Calculated ionisation energy and minimum direct gap for films with (001) faces

Each row is one of 7 films with (001) faces. The columns give the ionisation energy and minimum direct gap. These are calculated values (PBEsol, Quantum ESPRESSO).

```
crystal     crystal structure                     film  ionisation energy (eV)  minimum direct gap (eV)
Sn(001)               diamond          9.8 Å, H-capped                    4.78                      0.6
Si(001)               diamond         12.2 Å, H-capped                    4.94                      1.0
KSbO2(001)               C2/c                    4.6 Å                    4.54                      2.3
C(001)                   Ia-3          4.5 Å, H-capped                    3.92                      2.8
ZrO2(001)                   –   8 Å, Zr at the surface                    5.19                      3.1
HfO2(001)            P4_2/mnm                    6.4 Å                    6.49                      4.3
CaCl2(001)                  –  10 Å, Ca at the surface                    6.78                      5.1
```

Of all crystals in the table, CaCl2(001) has the largest minimum direct gap (5.1 eV). Sn(001) has the smallest minimum direct gap (0.6 eV). As a rule, a higher ionisation energy comes with a larger minimum direct gap. There may be exceptions. Compare Sn(001) (ionisation energy 4.78 eV, minimum direct gap 0.6 eV) with C(001) (ionisation energy 3.92 eV, minimum direct gap 2.8 eV). Sn(001) has the higher ionisation energy, yet the smaller minimum direct gap.